# Results for point defects in crystals that contain tungsten: distance to the site's neighbours, density of states near the Fermi level and change in volume per atom

Using VASP at the PBEsol level, we calculated the distance to the site's neighbours, density of states near the Fermi level and change in volume per atom of 14 point defects in crystals that contain tungsten. The values are listed below.

| crystal | crystal structure | defect | mean distance to neighbours (Å) | DOS within 0.4 eV of the Fermi level (states/eV per atom) | change in volume (%) |
|---|---|---|---|---|---|
| TlW6O18 | P6mm | Mn-doped, cell of 25 atoms | 1.8648 | 0.13 | −1.79 |
| Ti2TaWN4 | P3m1 | 4.17% O | 2.2179 | 0.39 | −0.05 |
| WMo3 | P4/mmm | 12.5% Nb, +1.5% biaxial strain in the (001) plane | 2.7528 | 0.58 | 0.15 |
| Al5CuWMo | P4/mmm | Ti-doped, cell of 32 atoms | 2.6998 | 0.31 | 0.43 |
| W3MoSi8 | Cmmm | Al-doped, cell of 24 atoms | 2.6305 | 0.20 | 0.64 |
| ZrWN2 | P-6m2 | 12.5% Sn | 2.0912 | 0.39 | 0.74 |
| Ti2W2SiC3 | P-3m1 | 25% Nb | 2.2140 | 0.37 | 0.80 |
| TaWMoN3 | P3m1 | Hf-doped, cell of 24 atoms | 2.2195 | 0.38 | 0.99 |
| TaWSi3Ge | Amm2 | Sn-doped, cell of 36 atoms | 2.7614 | 0.27 | 1.76 |
| Nb2W2Mo | Cm | 25% Zr | 2.8207 | 0.68 | 1.91 |
| WMoN2 | Pmm2 | Sn-doped, cell of 32 atoms | 2.3369 | 0.52 | 2.48 |
| W2Mo3N5 | P-6m2 | 6.67% P | 2.3706 | 0.49 | 3.33 |
| W2MoN3 | P-6m2 | Sb-doped, cell of 24 atoms | 2.5713 | 0.32 | 8.59 |
| Ta2W3CN4 | P-6m2 | 25% O | 2.4126 | 0.34 | 13.20 |

No clear trend links the density of states near the Fermi level to the change in volume per atom in these results. The density of states near the Fermi level ranges from 0.13 states/eV per atom for Mn-doped TlW6O18 to 0.68 states/eV per atom for Nb2W2Mo with 25% Zr. Of the crystals in the table, 3 contain silicon. Their mean density of states near the Fermi level is 0.28 states/eV per atom, whereas that of the rest is 0.41 states/eV per atom.